## Summary of computed outward shift of the neighbours, maximum shift of a host atom and defect formation energy for potassium vacancies

The table lists the outward shift of the neighbours, maximum shift of a host atom and defect formation energy of 8 potassium vacancies, calculated with MACE-MPA-0 in MACE.

| crystal | crystal structure | defect | mean outward shift of neighbours (Å) | max. shift of a host atom (Å) | defect formation energy (eV) |
|---|---|---|---|---|---|
| K3BrCl2 | P-6m2 | K vacancy (next to 3 Br and 3 Cl), cell of 23 atoms | 0.156 | 0.429 | 4.0 |
| K2S | antifluorite | K vacancy, cell of 23 atoms | 0.142 | 0.228 | 1.5 |
| KMgAs | Pmmn | K vacancy, −3% biaxial strain in the (100) plane, cell of 23 atoms | -0.050 | 0.152 | 1.2 |
| K2TaNbO6 | P4/mmm | K vacancy, cell of 29 atoms | 0.022 | 0.113 | 3.5 |
| KHgSb | P6_3/mmc | K vacancy, cell of 23 atoms | -0.001 | 0.106 | 1.5 |
| KMgBi | P4/nmm | K vacancy, cell of 23 atoms | -0.018 | 0.086 | 1.3 |
| KNbO3 | Amm2 | K vacancy, cell of 29 atoms | 0.028 | 0.053 | 3.7 |
| KTaO3 | P4/mmm | K vacancy, −1% biaxial strain in the (001) plane, cell of 29 atoms | 0.027 | 0.033 | 3.4 |

With 0.156 Å, the K vacancy in K3BrCl2 showed the largest outward shift of the neighbours of all entries. At the other end, the outward shift of the neighbours of the K vacancy in KMgAs was -0.050 Å. The outward shift of the neighbours tended to be larger where the defect formation energy was higher, with some exceptions. An exception was the K vacancy in K2TaNbO6, whose defect formation energy of 3.5 eV exceeded the 1.5 eV of the K vacancy in K2S, while its outward shift of the neighbours of 0.022 Å was smaller than the 0.142 Å of the K vacancy in K2S.

Defect energies were calculated for neutral defects, with atoms exchanged with the pure elements.